Ionisation energy and minimum direct gap for a set of films with (010) faces: calculated values

This section reports calculated ionisation energy and minimum direct gap for 17 films with (010) faces. All values were obtained with HSE06@PBE as implemented in GPAW. The atomic positions and cell parameters were fixed at the result of a preceding relaxation with PBE.

\begin{tabular}{lrrrr}
\hline
crystal & crystal structure & film & ionisation energy (eV) & minimum direct gap (eV) \\
\hline
BaCl2(010) & Pnma & 4.7 Å & 8.9 & 7.14 \\
LuTaO4(010) & C2/c & 10.9 Å & 8.5 & 5.67 \\
ZrO2(010) & Pca2\_1 & 10.2 Å & 8.2 & 5.10 \\
Li2AlGaO4(010) & C2/m & 5.8 Å & 7.6 & 4.78 \\
Zn3HgS4(010) & Cm & 7.9 Å & 6.8 & 2.92 \\
MgSiN2(010) & Pna2\_1 & 16.2 Å & 6.4 & 4.49 \\
Al2Ga2AsP3(010) & Cm & 3.9 Å & 6.3 & 2.88 \\
BiSeCl(010) & Pnma & 6.2 Å & 6.3 & 2.19 \\
Al4As3P(010) & Cm & 6.0 Å & 5.9 & 1.01 \\
Cd3Te2Se(010) & Imm2 & 13.8 Å & 5.8 & 1.70 \\
Al3GaAs3P(010) & Cm & 6.0 Å & 5.8 & 1.06 \\
GaInAsP(010) & Cm & 8.2 Å & 5.6 & 1.89 \\
Ga2Te3(010) & Cc & 6.4 Å & 5.4 & 1.57 \\
GaAlSb2(010) & Cm & 4.4 Å & 5.3 & 1.90 \\
Ge2SnTe2S(010) & Cm & 4.2 Å & 5.2 & 1.59 \\
Ge2SnTe2Se(010) & Cm & 8.5 Å & 5.0 & 1.27 \\
Ca4LiGaAs4(010) & Cm & 8.5 Å & 4.1 & 1.00 \\
\hline
\end{tabular}

No crystal in the table exceeds the ionisation energy of BaCl2(010), which is 8.9 eV, and none falls below that of Ca4LiGaAs4(010), which is 4.1 eV. A higher ionisation energy mostly goes together with a larger minimum direct gap in this table. Not every pair follows the trend, however. Al4As3P(010) has a higher ionisation energy than GaAlSb2(010), with 5.9 eV compared with 5.3 eV, but its minimum direct gap of 1.01 eV is smaller than the 1.90 eV of GaAlSb2(010). The tendency likewise fails for Al3GaAs3P(010) relative to Ge2SnTe2S(010). With values of 5.8 eV and 5.2 eV, the ionisation energy of Al3GaAs3P(010) is higher, whereas its minimum direct gap (1.06 eV) is smaller than that of Ge2SnTe2S(010) (1.59 eV). The 3 crystals that contain oxygen have a mean ionisation energy of 8.1 eV, compared with 5.9 eV for the remaining ones.